Using VASP, the band gaps of 8 crystals of space group F-43m were calculated with HSEsol. The results are set out in the table below. Before these calculations, the structures were relaxed with PBEsol. The column for mean atomic mass is included for comparison. It is fixed by the formula rather than obtained from the calculations.

| crystal | mean atomic mass (u) | band gap (eV) |
|---|---|---|
| CsKPtF6 | 53.45 | 5.0 |
| TiSiO4 | 23.32 | 5.8 |
| CaMgFeH6 | 14.03 | 3.9 |
| CsKPdF6 | 43.60 | 4.4 |
| AlMo4S8 | 51.33 | 0.0 |
| HfSi5N8 | 30.78 | 4.5 |
| Rb2AlGaO4 | 41.45 | 4.6 |
| CsKNiF6 | 38.30 | 4.1 |

The band gap ranges from 0.0 eV for AlMo4S8 to 5.8 eV for TiSiO4. The band gap and the mean atomic mass of these crystals do not appear to be related in any clear way. Along CsKNiF6 4.1 eV, CsKPdF6 4.4 eV, CsKPtF6 5.0 eV, where one element moves down its group while the rest stay the same, the band gap increases step by step.